## Work function and density of states near the Fermi level of films that contain platinum

Calculations with HSE06 in the unnamed code give the work function and density of states near the Fermi level for the 10 films that contain platinum in the table below. The crystal structures used here had been relaxed beforehand with PBEsol.

```
crystal,crystal structure,film,work function (eV),DOS within 0.2 eV of the Fermi level (states/eV per atom)
Fe2Co3Pt15(111),–,"11 Å, Fe at the surface",5.238,0.486
Y3Ga3Ni2Pt4(10-10),–,"11 Å, Ni at the surface",3.360,0.426
Al3InPt2(311),–,"7 Å, In at the surface",4.338,0.434
Y3Ga3Pd2Pt4(10-10),–,"11 Å, Pd at the surface",3.433,0.446
YGaPt2(10-10),–,"11 Å, Pt at the surface",3.639,0.364
Y3Ga3Au2Pt4(10-10),–,"11 Å, Au at the surface",3.643,0.406
PdPt2Sn6(10-10),P-3m1,3.9 Å,4.548,0.329
Al2Pt(311),–,"7 Å, Al at the surface",4.490,0.435
Ba2PdPtAs2(11-20),–,"9 Å, Pt at the surface",3.433,0.624
Al3NiPt2(311),–,"7 Å, Ni at the surface",4.078,0.292
```

Knowing the work function of a crystal in this table tells us little about its density of states near the Fermi level. The density of states near the Fermi level ranges from 0.292 states/eV per atom for Al3NiPt2(311) up to 0.624 states/eV per atom for Ba2PdPtAs2(11-20).